**Table of elastic constant C11 and elastic constant C12 across crystals of space group R-3**

For 11 crystals of space group R-3 we calculated the elastic constant C11 and elastic constant C12 with PET-OMat-S, using UPET. The results are collected in the table below.

| crystal | C11 (GPa) | C12 (GPa) |
|---|---|---|
| Hf3CN | 340 | 127.2 |
| AlNiO3 | 290 | 155.4 |
| Li2IrMoO6 | 266 | 73.1 |
| ZnSnO3 | 266 | 130.7 |
| Ti2AlFeO6 | 250 | 126.6 |
| ZnFeC2O6 | 229 | 89.4 |
| Ca2LaFeO6 | 199 | 85.7 |
| FeCu5Sn6 | 97 | 57.3 |
| Y3Ag4 | 94 | 49.9 |
| Na2PtO6 | 67 | 48.6 |
| TlMo6Te8 | 66 | 26.0 |

In most rows, a higher elastic constant C12 is paired with a higher elastic constant C11. Treat this as a tendency, not a rule. When ZnFeC2O6 and Li2IrMoO6 are compared, the tendency is reversed: ZnFeC2O6 has the higher elastic constant C12, 89.4 GPa against 73.1 GPa, yet its elastic constant C11 is lower, 229 GPa against 266 GPa. Of the crystals listed, Hf3CN has the highest elastic constant C11 (340 GPa) and TlMo6Te8 has the lowest elastic constant C11 (66 GPa).